**A table of crystals that contain niobium and their maximum zone-centre phonon frequency without LO shift and longitudinal speed of sound**

The table below lists the maximum zone-centre phonon frequency without LO shift and longitudinal speed of sound of 15 crystals that contain niobium. All values were calculated with PET-OMAD-S in UPET. One caution: these calculations can't show whether every crystal here can be made. Some are only known on paper.

| crystal | structure | max. phonon at Γ, no LO shift (cm⁻¹) | longitudinal speed of sound (km/s) |
|---|---|---|---|
| Zr2Nb2CN3 | P4mm | 649.92 | 7.52 |
| HfTiNbN3 | P3m1 | 568.36 | 6.96 |
| Ba2TiNbO6 | Fm-3m | 726.23 | 6.88 |
| TiNbAl2Ru4 | P4/mmm | 367.44 | 6.40 |
| Ta4NbC5 | I4/mmm | 648.04 | 6.16 |
| ZrNbSiC | R3m | 621.35 | 6.15 |
| NbSnC2 | R3m | 630.75 | 5.82 |
| TaNbN | Cm | 594.81 | 5.76 |
| NbWMo5 | Fmm2 | 250.84 | 5.65 |
| NbIr6Mo | P-6m2 | 242.23 | 5.46 |
| TaNbIr6 | P-6m2 | 217.44 | 5.25 |
| NbIr | P4/mmm | 206.54 | 4.97 |
| NbW4 | R-3m | 229.92 | 4.84 |
| TaNbBi2 | Pc | 219.19 | 3.69 |
| Ta3Nb | P2/m | 180.22 | 3.66 |

The maximum zone-centre phonon frequency without LO shift runs from 180.22 cm⁻¹ for Ta3Nb up to 726.23 cm⁻¹ for Ba2TiNbO6. There is a tendency here: a higher maximum zone-centre phonon frequency without LO shift usually goes along with a higher longitudinal speed of sound. Here is one case that does not fit: the maximum zone-centre phonon frequency without LO shift is 648.04 cm⁻¹ for Ta4NbC5 and 568.36 cm⁻¹ for HfTiNbN3, while the longitudinal speed of sound is 6.16 km/s for Ta4NbC5 and 6.96 km/s for HfTiNbN3, so Ta4NbC5 has the lower longitudinal speed of sound of the two. TaNbIr6 and TaNbBi2 are close in maximum zone-centre phonon frequency without LO shift, 217.44 cm⁻¹ against 219.19 cm⁻¹, yet they differ clearly in longitudinal speed of sound, 5.25 km/s against 3.69 km/s.